Computed effective electron mass and mean nearest-neighbour distance of crystals of space group Pmm2

For 14 crystals of space group Pmm2, the effective electron mass and mean nearest-neighbour distance given below were calculated with PBE using VASP.

| crystal | electron mass (mₑ) | mean nearest-neighbour distance (Å) |
|---|---|---|
| LiAgSiO3 | 0.48 | 1.784 |
| HfWO5 | 0.66 | 1.898 |
| GaAlN2 | 0.23 | 1.922 |
| Ta3SbO10 | 0.60 | 1.942 |
| ZrHf2SnO8 | 0.45 | 2.059 |
| BaSrTi2O6 | 0.63 | 2.079 |
| Ca2ZrSnO6 | 0.41 | 2.107 |
| KLuZr2O6 | 0.49 | 2.107 |
| SrHf2SnO6 | 1.22 | 2.148 |
| Ba2SrZr3O9 | 0.52 | 2.257 |
| MgZn3S4 | 0.19 | 2.371 |
| Y2InTlSe2O2 | 0.38 | 2.491 |
| Mg2Zn2Te3Se | 0.13 | 2.631 |
| CsLaTeSe | 0.61 | 3.117 |

The effective electron mass is largest for SrHf2SnO6, with 1.22 mₑ, and smallest for Mg2Zn2Te3Se, with 0.13 mₑ. No consistent trend connects the mean nearest-neighbour distance with the effective electron mass in this table. KLuZr2O6 and SrHf2SnO6 have nearly the same mean nearest-neighbour distance (2.107 Å and 2.148 Å) but clearly different values of the effective electron mass, at 0.49 mₑ and 1.22 mₑ.

The results say nothing about whether all of these crystals can be produced, and some are purely hypothetical.